For 9 crystals that contain sulfur, the volume per atom, band gap and density were calculated at the PBEsol level using GPAW. The results are collected in the following table.

```
crystal              volume per atom (Å³)  band gap (eV)  density (g/cm³)
SrBi2S6 (P-31m)                    27.294          0.000              4.7
CuAgS (P4/nmm)                     15.377          0.000              7.3
ScPb2SbS6 (Fm-3m)                  23.272          0.000              5.5
ZrHfSiGeS2 (P-4m2)                 16.735          0.000              7.2
MoSnS5 (Pmn2_1)                    26.910          0.000              3.3
Cd2Sn2TeSe2S (Pmm2)                24.696          0.000              6.6
WS3 (P4/ncc)                       23.969          0.910              4.8
Ca2SeS (P4/mmm)                    23.940          2.028              3.3
Na2SrSiS4 (P-42_1m)                27.157          2.801              2.2
```

As a rule, though not without exception, a crystal with a higher density has a smaller volume per atom. The trend does not hold for every pair. Cd2Sn2TeSe2S has the higher density (6.6 g/cm³ against 3.3 g/cm³), yet its volume per atom is larger than that of Ca2SeS (24.696 Å³ against 23.940 Å³). The larger volume per atom of Cd2Sn2TeSe2S would lower its density, but its mean atomic mass of 97 u, compared with 48 u for Ca2SeS, raises it by more. Hence Cd2Sn2TeSe2S is the denser of the two. At one end of the density range stands CuAgS with 7.3 g/cm³. At the other end stands Na2SrSiS4 with 2.2 g/cm³. Calculations of this kind do not show whether all of these crystals can be made. Some of them exist only on paper.